### Surface energy, ionisation energy, band gap and electron affinity of films with (11-20) faces

We ran PW91 calculations in SIESTA for 13 films with (11-20) faces, and the table gives their surface energy, ionisation energy, band gap and electron affinity.

```
crystal	crystal structure	film	surface energy (J/m²)	ionisation energy (eV)	band gap (eV)	electron affinity (eV)
LaCuNCl(11-20)	R3m	8.0 Å	0.6	3.4	1.902	1.5
SiGe2Pb3(11-20)	P3m1	4.5 Å	0.5	4.3	0.383	3.9
MgZnO2(11-20)	R-3m	6.0 Å	1.9	4.6	1.071	3.5
SiPbC2(11-20)	P3m1	3.4 Å	0.9	4.8	0.543	4.3
Cd2SeS(11-20)	R-3m	8.0 Å	0.5	5.1	0.285	4.8
In2PN(11-20)	P3m1	5.8 Å	0.6	5.1	0.592	4.6
Al2PN(11-20)	R3m	6.9 Å	0.6	5.2	1.373	3.8
CdHgTeSe(11-20)	R3m	4.6 Å	0.2	5.4	1.810	3.6
ZnCdTe2(11-20)	R3m	4.5 Å	0.2	5.5	2.276	3.2
CuCl(11-20)	wurtzite	5.7 Å	0.0	5.6	2.185	3.4
MgTe(11-20)	wurtzite	20.5 Å	0.3	5.9	2.548	3.3
MgSe(11-20)	wurtzite	8.4 Å	0.4	6.4	2.908	3.5
Rb2SnF6(11-20)	P-3m1	9.3 Å	0.3	8.0	4.356	3.6
```

The band gap and the ionisation energy tend to rise together: a larger band gap usually comes with a higher ionisation energy. LaCuNCl(11-20) and Cd2SeS(11-20) go against this. The band gap is 1.902 eV for LaCuNCl(11-20) and 0.285 eV for Cd2SeS(11-20), while the ionisation energy is 3.4 eV for LaCuNCl(11-20) and 5.1 eV for Cd2SeS(11-20), so LaCuNCl(11-20) has the lower ionisation energy despite its larger band gap. No crystal here exceeds the band gap of Rb2SnF6(11-20), which is 4.356 eV, and none falls below that of Cd2SeS(11-20), which is 0.285 eV.